Maximum shift of a host atom and outward shift of the neighbours across tungsten vacancies in crystals that contain oxygen

For 6 tungsten vacancies in crystals that contain oxygen I calculated the maximum shift of a host atom and outward shift of the neighbours with PBEsol, using GPAW, and collected the results in the table below.

| crystal | crystal structure | defect | max. shift of a host atom (Å) | mean outward shift of neighbours (Å) |
|---|---|---|---|---|
| WMoO6 | P4mm | W vacancy, cell of 31 atoms | 0.306 | 0.0 |
| RbW2O6 | Fm-3m | W vacancy, cell of 35 atoms | 0.168 | 0.1 |
| WO3 | P6/mmm | W vacancy, cell of 23 atoms | 0.668 | -0.2 |
| ZnWO4 | P2/c | W vacancy, cell of 23 atoms | 0.385 | 0.2 |
| W3MoO12 | P4mm | W vacancy (site 2 of 3), cell of 31 atoms | 1.767 | -0.4 |
| SrWO4 | I4_1/a | W vacancy, cell of 23 atoms | 0.546 | -0.5 |

The maximum shift of a host atom ranges from 0.168 Å for the W vacancy in RbW2O6 up to 1.767 Å for the W vacancy in W3MoO12. There is a general tendency for the maximum shift of a host atom to be smaller when the outward shift of the neighbours is larger, but it is a tendency, not a strict rule. Compare the W vacancy in WO3 with the W vacancy in SrWO4. Although the W vacancy in WO3 has the larger outward shift of the neighbours, -0.2 Å against -0.5 Å, its maximum shift of a host atom of 0.668 Å is larger than that of the W vacancy in SrWO4, 0.546 Å.